Calculations with MACE-MPA-0 in MACE were carried out for 13 crystals of space group Pnma, and the resulting formation energy, density and volume per atom are tabulated below. The mean atomic mass is not a result of the calculations but follows directly from the chemical formula.

| crystal | formation energy (eV/atom) | density (g/cm³) | volume per atom (Å³) | mean atomic mass (u) |
|---|---|---|---|---|
| FeB2 | -0.2413 | 6.04 | 7.101 | 26 |
| Ti2O3 | -2.9489 | 5.22 | 9.143 | 29 |
| BaGaBO4 | -2.5548 | 5.10 | 13.099 | 40 |
| MgNi2P | -0.5715 | 5.53 | 12.953 | 43 |
| FeS | -0.2916 | 6.11 | 11.943 | 44 |
| ZrP2 | -0.9444 | 5.23 | 16.226 | 51 |
| CaHfS3 | -1.7597 | 4.83 | 21.651 | 63 |
| VGe2 | -0.1222 | 7.12 | 15.261 | 65 |
| NbGe2 | -0.2856 | 7.66 | 17.214 | 79 |
| MoGe2 | -0.1316 | 8.27 | 16.154 | 80 |
| SrGaIn | -0.4667 | 5.56 | 27.099 | 91 |
| CoReP | -0.3774 | 13.04 | 11.718 | 92 |
| TaGe2 | -0.1696 | 10.68 | 16.900 | 109 |

A tendency can be seen in the table: where the formation energy is higher, the density is usually higher too. If VGe2 is compared with CoReP, the tendency is seen to be reversed. The formation energy of VGe2 (-0.1222 eV/atom) is higher than that of CoReP (-0.3774 eV/atom), whereas its density (7.12 g/cm³) is lower than that of CoReP (13.04 g/cm³). A further exception is given by CaHfS3 and Ti2O3: CaHfS3 has the higher formation energy (-1.7597 eV/atom against -2.9489 eV/atom), yet its density of 4.83 g/cm³ is lower than the 5.22 g/cm³ found for Ti2O3. If the crystals that contain germanium are taken separately, 4 in number, their mean density is found to be 8.43 g/cm³, compared with 6.30 g/cm³ for the remainder. At one end of the range lies CoReP, whose density of 13.04 g/cm³ is the highest in the table. At the other end lies CaHfS3, with 4.83 g/cm³.